Comparing point defects in crystals that contain aluminium by maximum shift of a host atom and outward shift of the neighbours

Each of the 15 point defects in crystals that contain aluminium in this table comes with its maximum shift of a host atom and outward shift of the neighbours, as calculated with MACE-MPA-0+D3(BJ) in MACE 0.3.16.

| crystal | crystal structure | defect | max. shift of a host atom (Å) | mean outward shift of neighbours (Å) |
|---|---|---|---|---|
| Sc3AlN4 | C2/m | Al vacancy, cell of 31 atoms | 0.18 | 0.175 |
| Al3Ga2InAs6 | Cm | In-on-Al antisite (site 3 of 3), cell of 24 atoms | 0.18 | 0.131 |
| Al2GaAsP2 | P3m1 | As-on-Ga antisite, cell of 24 atoms | 0.06 | 0.049 |
| Al3InN4 | P3m1 | N vacancy (site 1 of 4), cell of 31 atoms | 0.09 | −0.037 |
| Al2GaInO6 | R3 | Al-on-Ga antisite, cell of 40 atoms | 0.07 | −0.059 |
| ScAlGaInO6 | R3 | Al-on-Ga antisite, cell of 40 atoms | 0.07 | −0.063 |
| AlBP2 | P-4m2 | B vacancy, cell of 31 atoms | 0.15 | −0.086 |
| AlPS4 | P222 | Al vacancy (site 1 of 2), cell of 23 atoms | 1.16 | −0.092 |
| AlInCdTe4 | I-4 | Al-on-In antisite, cell of 35 atoms | 0.17 | −0.166 |
| GaAlP2 | P3m1 | Al vacancy (site 2 of 3), cell of 35 atoms | 0.25 | −0.184 |
| Al8Se7S | Cm | Se vacancy (site 3 of 7), cell of 31 atoms | 0.32 | −0.298 |
| Al4BAs5 | R3m | Al vacancy (site 3 of 4), cell of 39 atoms | 0.36 | −0.308 |
| Al3As2P | P3m1 | Al vacancy (next to 4 As), cell of 23 atoms | 0.36 | −0.342 |
| Al2GaAs3 | P3m1 | As vacancy (next to 3 Al and 1 Ga), cell of 23 atoms | 0.72 | −0.362 |
| Al3In2SbAs4 | R3m | As vacancy (site 3 of 4), cell of 29 atoms | 0.55 | −0.497 |

The Al vacancy in Sc3AlN4 has the largest outward shift of the neighbours in the table, at 0.175 Å, and the As vacancy in Al3In2SbAs4 the smallest, at −0.497 Å. A larger outward shift of the neighbours mostly comes with a smaller maximum shift of a host atom. The Al vacancy in Sc3AlN4 and the Al-on-Ga antisite in ScAlGaInO6 go against this trend. The Al vacancy in Sc3AlN4 has the larger outward shift of the neighbours (0.175 Å against −0.063 Å), yet its maximum shift of a host atom is larger, at 0.18 Å against 0.07 Å.